### Calculated densities of states near the Fermi level of crystals of space group R-3m

The densities of states near the Fermi level given here for 7 crystals of space group R-3m are calculated values, obtained with rVV10 in VASP. The structures used had been relaxed beforehand with PBE. Unlike the other columns, the mean atomic mass is derived directly from the formula rather than calculated.

| crystal | mean atomic mass (u) | DOS within 0.2 eV of the Fermi level (states/eV per atom) |
|---|---|---|
| Hf3RuN4 | 86.6 | 0.236 |
| MoB2 | 39.2 | 0.324 |
| Hf3TiN4 | 79.9 | 0.330 |
| Hf3TaN4 | 96.6 | 0.349 |
| HgSbS2 | 96.6 | 0.514 |
| HgSbSe2 | 120.1 | 0.516 |
| HgSbO2 | 88.6 | 0.552 |

Values of density of states near the Fermi level extend from 0.236 states/eV per atom, calculated for Hf3RuN4, up to 0.552 states/eV per atom, calculated for HgSbO2. As a rule, crystals whose mean atomic mass is higher also have a higher density of states near the Fermi level. The tendency is not followed by Hf3TaN4 and HgSbO2. Although the mean atomic mass of Hf3TaN4 is higher (96.6 u against 88.6 u), its density of states near the Fermi level is lower than that of HgSbO2 (0.349 states/eV per atom against 0.552 states/eV per atom).